This table holds calculated degree of spin polarisation near the Fermi level and maximum atomic spin moment for 13 crystals that contain tin. The calculations used PBE and were run in VASP 6.6.1. Structures were taken from an earlier relaxation with PBEsol.

```
crystal      structure  degree of spin polarisation (%)  max. spin moment of an atom (μB)
MnCu2SnS4        I-42m                             20.1                              4.02
BaFeSn2O6       P4/mmm                            100.0                              3.59
NbMnSn2           P2_1                              3.1                              3.02
NbFeSn2O6       P4/mmm                             53.1                              2.84
MnFeSn        P6_3/mmc                             48.3                              2.72
Mn4Sn2CN         P-3m1                             58.1                              1.99
Mn5FeSn2          Amm2                             12.1                              1.65
Sr2RuSnO6         C2/m                             99.8                              1.38
Co2CuAg3Sn2       Amm2                             47.2                              1.27
Co5CuSn2          Pmm2                             64.8                              1.14
Cr4Sn2CN         P-3m1                             16.0                              0.94
CoAgSn          I4/mmm                             45.2                              0.52
YRu3Sn2         P6/mmm                              8.5                              0.27
```

The degree of spin polarisation near the Fermi level does not follow the maximum atomic spin moment in any clear way in these data.